Using GPAW 26.7.0 with PBEsol+D3(BJ), we calculated the band gap, effective hole mass and effective electron mass of 10 crystals of three elements, and the results are collected in the table. Geometries come from an earlier relaxation with r2SCAN+D3(BJ). Values of mean atomic mass follow from the formula alone.

| crystal | structure | mean atomic mass (u) | band gap (eV) | hole mass (mₑ) | electron mass (mₑ) |
|---|---|---|---|---|---|
| Ga3In5Se8 | P3m1 | 88.4 | 0.40 | 0.2 | 0.1 |
| Ga3InSe4 | P2_1/m | 80.0 | 0.66 | 0.2 | 0.1 |
| Ga4Se3S | Cm | 68.5 | 1.03 | 0.3 | 0.1 |
| GaIn3S4 | P3m1 | 67.8 | 0.75 | 0.3 | 0.2 |
| GaInS2 | P6_3mc | 62.2 | 0.95 | 0.3 | 0.2 |
| SiSeS | P3m1 | 46.4 | 0.72 | 0.5 | 0.3 |
| MgH2O2 | P-3m1 | 11.7 | 4.53 | 1.3 | 0.5 |
| Al2TeSe | P-6m2 | 65.1 | 0.87 | 0.4 | 0.5 |
| MgZnI4 | P2/m | 99.5 | 2.14 | 0.7 | 0.8 |
| AsPO4 | Pnma | 28.3 | 4.74 | 3.3 | 1.2 |

Across the table, band gap mostly increases along with effective hole mass, so a larger effective hole mass tends to mean a larger band gap. Consider SiSeS and Ga4Se3S. Although the effective hole mass of SiSeS is larger (0.5 mₑ against 0.3 mₑ), its band gap is smaller: 0.72 eV against 1.03 eV. Mean band gap: 0.74 eV for the 5 crystals that contain selenium, 2.62 eV for the others. At 4.74 eV, the band gap of AsPO4 is the largest listed. Ga3In5Se8 sits at the other end with 0.40 eV.

With PBEsol+D3(BJ), calculated band gaps usually come out smaller than measured values.